We ran B3LYP calculations in the unnamed plane-wave code on 9 crystals that contain tin, and the table shows the resulting band gaps. Before these calculations, all structures were relaxed with PBEsol. The mean atomic mass is included for reference and is fixed by the formula, not by any calculation. Not every crystal here is necessarily one that can be made. Calculations of this kind do not settle that question, and some entries exist only on paper.

| crystal | mean atomic mass (u) | band gap (eV) |
|---|---|---|
| Si3SnO8 (Cmmm) | 28 | 5.7 |
| SnO2 (I-42d) | 50 | 4.1 |
| SiGeSn2O8 (Cmm2) | 39 | 3.6 |
| SnO2 (I4_1/amd) | 50 | 3.5 |
| Ba2Ti3SnO9 (P4/mmm) | 45 | 2.9 |
| Sn2SeS3 (R-3m) | 69 | 1.8 |
| Sn4TeSeS6 (R3m) | 73 | 1.2 |
| SnPb3Te2Se2 (R3m) | 144 | 1.1 |
| ZnSnO2 (P3m1) | 54 | 1.0 |

The band gap and the mean atomic mass broadly move in opposite directions here, with a larger band gap typically paired with a lower mean atomic mass. The tendency does not hold for Sn4TeSeS6 and ZnSnO2. Although the band gap of Sn4TeSeS6 is larger (1.2 eV against 1.0 eV), its mean atomic mass is higher than that of ZnSnO2 (73 u against 54 u). Of all the crystals in the table, Si3SnO8 has the largest band gap at 5.7 eV, while ZnSnO2 has the smallest at 1.0 eV.